Results for crystals that contain cobalt: density and volume per atom

Listed below are the density and volume per atom of 7 crystals that contain cobalt, each computed at the PBE level with VASP 6.6.1.

| crystal | density (g/cm³) | volume per atom (Å³) |
|---|---|---|
| CoC (P4/mmm) | 7.7 | 7.7 |
| Co2Si (P6/mmm) | 7.4 | 10.9 |
| FeCo5 (P4/mmm) | 8.8 | 11.1 |
| CoGeF4 (F-43m) | 5.0 | 11.5 |
| Al6Co5Ni (P4/mmm) | 6.1 | 11.7 |
| AlCo (WC type) | 5.8 | 12.3 |
| Al4Co (P4/nmm) | 3.6 | 15.6 |

When the crystals were compared pairwise, the one with the larger volume per atom usually had the lower density. The trend was broken by FeCo5 and CoC: although the volume per atom was larger for FeCo5 (11.1 Å³) than for CoC (7.7 Å³), the density of FeCo5 was higher, at 8.8 g/cm³ against 7.7 g/cm³. The higher density of FeCo5 compared with CoC, despite its larger volume per atom, is explained by the mean atomic mass: 58.42 u for FeCo5 against 35.47 u for CoC. The mean volume per atom was 13.2 Å³ among the 3 crystals that contain aluminium and 10.3 Å³ among those that did not.